## Point defects in crystals that contain cobalt: calculated substitution energy, change in volume per atom and distance to the site's neighbours

We calculated the substitution energy, change in volume per atom and distance to the site's neighbours of 9 point defects in crystals that contain cobalt with SevenNet-l3i5 in SevenNet. The results are collected in the table.

```
crystal,crystal structure,defect,substitution energy (eV),change in volume (%),mean distance to neighbours (Å)
Co2NiRuSi8,P4/mmm,"Zn-doped, cell of 24 atoms",2.1,3.6,2.540
CaCoAgAs2,I-4m2,"Ni-doped, cell of 30 atoms",-0.6,-0.1,2.612
Co3Ru,P6_3/mmc,"Ir-doped, cell of 24 atoms",-0.1,0.4,2.546
CoNiSi4,R-3m,"As-doped, cell of 24 atoms",0.5,1.1,2.571
Co,fcc,"Ca-doped, cell of 27 atoms",1.8,3.3,2.621
TaCo2,cubic Laves,"Pt-doped, cell of 24 atoms",-0.3,2.0,2.468
Co8Si7Ge,R3,"Au-doped, cell of 32 atoms",2.8,3.3,2.681
Co3NiB2,Cmmm,"Cu-doped, cell of 36 atoms",0.6,0.3,2.496
NbCo3,P6_3/mmc,"W-doped, cell of 24 atoms",0.2,-0.9,2.561
```

- The change in volume per atom and the substitution energy tend to rise together: a larger change in volume per atom usually comes with a higher substitution energy.
- Pt-doped TaCo2 does not follow this tendency: its change in volume per atom is larger than that of Cu-doped Co3NiB2 (2.0 % compared with 0.3 %), yet its substitution energy is lower (−0.3 eV compared with 0.6 eV).
- Of the crystals listed, Zn-doped Co2NiRuSi8 has the largest change in volume per atom (3.6 %) and W-doped NbCo3 the smallest (−0.9 %).
- Of the crystals in the table, 3 contain silicon. Their mean change in volume per atom is 2.7 %, while the others average 0.8 %.